Calculated values: net spin moment per atom, work function and density of states near the Fermi level of films with (110) faces

We calculated the net spin moment per atom, work function and density of states near the Fermi level of 10 films with (110) faces with BLYP in SIESTA. The table collects the results. The structures had been relaxed with PBEsol before these calculations.

| crystal | crystal structure | film | net moment per atom (μB) | work function (eV) | DOS within 0.2 eV of the Fermi level (states/eV per atom) |
|---|---|---|---|---|---|
| TiCu2Au(110) | P4/mmm | 4.5 Å | 0.122 | 3.8 | 0.91 |
| NiMoSi(110) | half-Heusler | 5.9 Å | 0.188 | 4.1 | 0.82 |
| TiFeSb(110) | half-Heusler | 6.2 Å | 0.333 | 3.5 | 0.81 |
| CoCu3(110) | Pmmm | 6.1 Å | 0.363 | 4.5 | 0.82 |
| FeCo2NiB2(110) | Fmm2 | 7.2 Å | 0.751 | 4.1 | 0.90 |
| FeNi2Pt(110) | Imma | 8.5 Å | 1.168 | 4.7 | 0.82 |
| AlFe2Co(110) | P4/mmm | 5.8 Å | 1.542 | 4.0 | 1.06 |
| MnCoNiPd(110) | Pmm2 | 4.2 Å | 1.646 | 4.2 | 1.07 |
| Fe3Si(110) | Fm-3m | 3.9 Å | 1.650 | 4.2 | 1.08 |
| FePd(110) | P4/mmm | 3.8 Å | 1.715 | 4.1 | 0.98 |

A higher density of states near the Fermi level mostly goes with a larger net spin moment per atom. TiCu2Au(110) runs against this tendency: its density of states near the Fermi level is higher than that of CoCu3(110) (0.91 states/eV per atom vs. 0.82 states/eV per atom), but its net spin moment per atom is smaller (0.122 μB vs. 0.363 μB).